## Films with (111) faces: ionisation energy, band gap and electron affinity

Calculations with r2SCAN in VASP provided the ionisation energy, band gap and electron affinity for the 13 films with (111) faces in the following table.

```json
[
  {"crystal": "C(111)", "crystal structure": "diamond", "film": "6.2 Å, H-capped", "ionisation energy (eV)": 3.85, "band gap (eV)": 3.32, "electron affinity (eV)": 0.53},
  {"crystal": "SrF2(111)", "crystal structure": "fluorite", "film": "13.2 Å", "ionisation energy (eV)": 8.09, "band gap (eV)": 7.23, "electron affinity (eV)": 0.87},
  {"crystal": "Ba2Si(111)", "crystal structure": "antifluorite", "film": "18.5 Å", "ionisation energy (eV)": 1.92, "band gap (eV)": 0.35, "electron affinity (eV)": 1.57},
  {"crystal": "CaCl2(111)", "crystal structure": "fluorite", "film": "7.6 Å", "ionisation energy (eV)": 7.71, "band gap (eV)": 5.88, "electron affinity (eV)": 1.83},
  {"crystal": "Na2PtH6(111)", "crystal structure": "Fm-3m", "film": "12.5 Å", "ionisation energy (eV)": 6.11, "band gap (eV)": 4.18, "electron affinity (eV)": 1.93},
  {"crystal": "Mg3P2(111)", "crystal structure": "Pn-3m", "film": "3.5 Å", "ionisation energy (eV)": 4.34, "band gap (eV)": 1.71, "electron affinity (eV)": 2.62},
  {"crystal": "Mg2Sn(111)", "crystal structure": "antifluorite", "film": "15.7 Å", "ionisation energy (eV)": 3.41, "band gap (eV)": 0.45, "electron affinity (eV)": 2.95},
  {"crystal": "Cs2TeCl6(111)", "crystal structure": "Fm-3m", "film": "12.0 Å", "ionisation energy (eV)": 6.21, "band gap (eV)": 2.99, "electron affinity (eV)": 3.22},
  {"crystal": "Si(111)", "crystal structure": "diamond", "film": "9.4 Å, H-capped", "ionisation energy (eV)": 4.97, "band gap (eV)": 1.35, "electron affinity (eV)": 3.62},
  {"crystal": "Cs2ZrI6(111)", "crystal structure": "Fm-3m", "film": "6.7 Å", "ionisation energy (eV)": 6.00, "band gap (eV)": 2.34, "electron affinity (eV)": 3.66},
  {"crystal": "Sn(111)", "crystal structure": "diamond", "film": "7.6 Å, H-capped", "ionisation energy (eV)": 4.81, "band gap (eV)": 0.51, "electron affinity (eV)": 4.31},
  {"crystal": "Ag2O(111)", "crystal structure": "Pn-3m", "film": "8.1 Å", "ionisation energy (eV)": 5.16, "band gap (eV)": 0.72, "electron affinity (eV)": 4.44},
  {"crystal": "Cs2SnI6(111)", "crystal structure": "Fm-3m", "film": "13.3 Å", "ionisation energy (eV)": 5.92, "band gap (eV)": 0.72, "electron affinity (eV)": 5.20}
]
```

Crystals with a larger band gap mostly have a higher ionisation energy as well. For C(111) and Cs2SnI6(111), the tendency is reversed. Although C(111) has the larger band gap (3.32 eV against 0.72 eV), its ionisation energy of 3.85 eV is lower than that of Cs2SnI6(111), 5.92 eV. Of all entries, SrF2(111) has the highest ionisation energy (8.09 eV) and Ba2Si(111) the lowest (1.92 eV).